Calculated density and volume per atom for crystals of space group R3m

Here are 9 crystals of space group R3m. The columns show density and volume per atom. These are calculated values. The method is HSE06, and the program is VASP 6.6.1.

\begin{tabular}{lrr}
\hline
crystal & density (g/cm³) & volume per atom (Å³) \\
\hline
ZnCdSe2 & 5.363 & 25.99 \\
LiAsSe2 & 4.766 & 20.89 \\
ZnAlSeN & 4.935 & 15.59 \\
ZnHg2PbSe4 & 6.840 & 30.03 \\
ZnAl4As4S & 3.755 & 22.34 \\
NaAsSe2 & 4.589 & 23.14 \\
ZnIn4As4S & 5.279 & 26.94 \\
GeSn3Te4 & 6.152 & 31.69 \\
ZnGa4As4S & 5.024 & 22.34 \\
\hline
\end{tabular}

GeSn3Te4 has the largest volume per atom in the table, at 31.69 Å³. ZnAlSeN has the smallest, at 15.59 Å³. A larger volume per atom mostly goes with a higher density. The link is not strict.

An exception is ZnAl4As4S compared with ZnAlSeN. Its volume per atom is larger: 22.34 Å³ versus 15.59 Å³. Its density is lower: 3.755 g/cm³ versus 4.935 g/cm³. Density in g/cm³ equals 1.6605 times the mean atomic mass over the volume per atom. The mass is in u. The volume is in Å³.